## Density, minimum direct gap and elastic constant C12 of crystals that contain arsenic

For 7 crystals that contain arsenic, density, minimum direct gap and elastic constant C12 were computed. The method was r2SCAN+D4, and the program was the unnamed code. The table shows the results.

```
crystal             density (g/cm³)  minimum direct gap (eV)  C12 (GPa)
GaAlAs2 (R3m)                  4.53                     1.41         46
AlAs (zinc blende)             3.73                     2.71         57
CaMg2As2 (P-3m1)               3.44                     2.39         36
Al3BAs4 (P-43m)                4.01                     1.44         60
GaAs (zinc blende)             5.35                     1.06         52
BAs (zinc blende)              5.26                     3.45         69
In3AsP2 (I-4m2)                5.05                     0.74         30
```

The elastic constant C12 is highest for BAs (69 GPa) and lowest for In3AsP2 (30 GPa). Sorted by minimum direct gap, the crystals show a mostly rising elastic constant C12. A crystal with a larger minimum direct gap usually has a higher elastic constant C12.

Compare CaMg2As2 and GaAs. For CaMg2As2, the minimum direct gap is 2.39 eV, for GaAs it is 1.06 eV. So the minimum direct gap of CaMg2As2 is larger. But the elastic constant C12 of CaMg2As2, 36 GPa, is lower than that of GaAs, 52 GPa. Series with one element moving down a group: BAs 69 GPa, AlAs 57 GPa, GaAs 52 GPa. The elastic constant C12 falls at each step.